## Computed densities of states near the Fermi level of selected crystals that contain gallium

For 8 crystals that contain gallium, the densities of states near the Fermi level were calculated in VASP with r2SCAN+rVV10. The results are tabulated here. The mean atomic mass is not a calculated result. It follows from the formula.

| crystal | structure | mean atomic mass (u) | DOS within 0.2 eV of the Fermi level (states/eV per atom) |
|---|---|---|---|
| GaBBiAs | R3m | 91.1 | 0.350 |
| GaInSbN | Cm | 80.1 | 0.223 |
| Ga2InSbP2 | P3m1 | 73.0 | 0.098 |
| Ga2IN | P-6m2 | 70.1 | 0.154 |
| VGa3 | Pm-3n | 65.0 | 0.541 |
| Ga3InAsN3 | P3m1 | 55.1 | 0.071 |
| GaBSbN | P3m1 | 54.1 | 0.306 |
| GaCuS2 | P4/mmm | 49.3 | 0.362 |

Across these crystals, the density of states near the Fermi level does not follow the mean atomic mass in any clear way. The 3 crystals that contain indium have a mean density of states near the Fermi level of 0.131 states/eV per atom, the others one of 0.343 states/eV per atom. Of all entries, VGa3 shows the highest density of states near the Fermi level (0.541 states/eV per atom) and Ga3InAsN3 the lowest density of states near the Fermi level (0.071 states/eV per atom).